# A table of substitution energy and distance to the site's neighbours for arsenic-doped crystals

Each row of the table is one of 7 arsenic-doped crystals. The substitution energy and distance to the site's neighbours are given for each. The calculations used SevenNet-0+D3(BJ) and were run in SevenNet 0.13.0.

```
crystal      crystal structure                      defect  substitution energy (eV)  mean distance to neighbours (Å)
Sb2TeSe2                   R3m  As-doped, cell of 35 atoms                       0.7                           2.9206
MoTeSe                   P-6m2  As-doped, cell of 24 atoms                       0.8                           2.5503
WSeS                      P3m1  As-doped, cell of 36 atoms                       0.9                           2.5404
MnBi2Te2Se2                 Cm  As-doped, cell of 28 atoms                       0.9                           2.8503
SnS2                 CdI2 type  As-doped, cell of 27 atoms                       1.1                           2.6746
ZrHf2Se4S2                  Cm  As-doped, cell of 27 atoms                       1.7                           2.6897
Mg6ZnCdO8               P4/mmm  As-doped, cell of 32 atoms                       7.2                           2.6550
```

Look at the substitution energy and distance to the site's neighbours columns side by side. No clear trend appears in this set. Compare two groups. Group one: the 3 crystals that contain tellurium, with a mean distance to the site's neighbours of 2.7737 Å. Group two: the rest, with 2.6399 Å. These are neutral defects. Their energies are given for atoms exchanged with the pure elements.